# Values of longitudinal speed of sound and effective electron mass in crystals that contain barium

The table below lists the longitudinal speed of sound and effective electron mass of 8 crystals that contain barium, all calculated with r2SCAN in the unnamed plane-wave code.

```
crystal              longitudinal speed of sound (km/s)  electron mass (mₑ)
Ba3Na3BiP2 (P-6)                                  3.631                0.27
BaCa3Cl4F4 (I4mm)                                 4.743                0.64
Ba2GaOsO6 (Fm-3m)                                 5.991                1.22
Ba2SrHf3O9 (P4/mmm)                               6.268                0.49
Ba2TaAlO6 (Fm-3m)                                 6.477                0.93
BaSrHfTiO6 (Pmm2)                                 6.481                0.71
BaBe3O4 (P-62c)                                   7.597                0.52
BaCaTi2O6 (Fm-3m)                                 8.268                0.61
```

The longitudinal speed of sound does not follow the effective electron mass in any obvious way in this set. Of the crystals in the table, Ba2GaOsO6 has the largest effective electron mass (1.22 mₑ) and Ba3Na3BiP2 the smallest effective electron mass (0.27 mₑ).